The table lists work function and density of states near the Fermi level for 12 films with (100) faces. All values were calculated with r2SCAN+rVV10 in the unnamed plane-wave code. All structures come from an earlier relaxation with r2SCAN.

```
crystal          crystal structure    film  work function (eV)  DOS within 0.2 eV of the Fermi level (states/eV per atom)
Y2Ni2Ge(100)                  Immm   6.1 Å                 3.5                                                       0.75
LaNi2P2(100)                I4/mmm   5.9 Å                 3.9                                                       0.80
AlCuAg(100)                   Imm2   6.0 Å                 3.9                                                       0.31
NbAl5Ni2(100)               I4/mmm   7.9 Å                 4.5                                                       0.33
InNiPdSb(100)               Pmn2_1   7.3 Å                 4.6                                                       0.42
HfCo4Ge6(100)                I-42m   9.2 Å                 4.6                                                       0.61
GaNiPdAs(100)               Pmn2_1   5.2 Å                 4.6                                                       0.57
Ti2NiPtSi2(100)             Pmn2_1   7.4 Å                 4.7                                                       0.73
CoIrSiGe(100)                 P2_1   9.2 Å                 4.7                                                       0.69
Co2NiSi6(100)               I4/mmm   7.5 Å                 5.2                                                       0.51
AgAu2Pt3(100)                   C2   9.3 Å                 5.5                                                       0.74
VO2(100)                      Pnma  18.5 Å                 6.0                                                       0.29
```

The largest work function belongs to VO2(100) (6.0 eV). The smallest work function belongs to Y2Ni2Ge(100) (3.5 eV). Knowing the work function of a crystal here does not help predict its density of states near the Fermi level.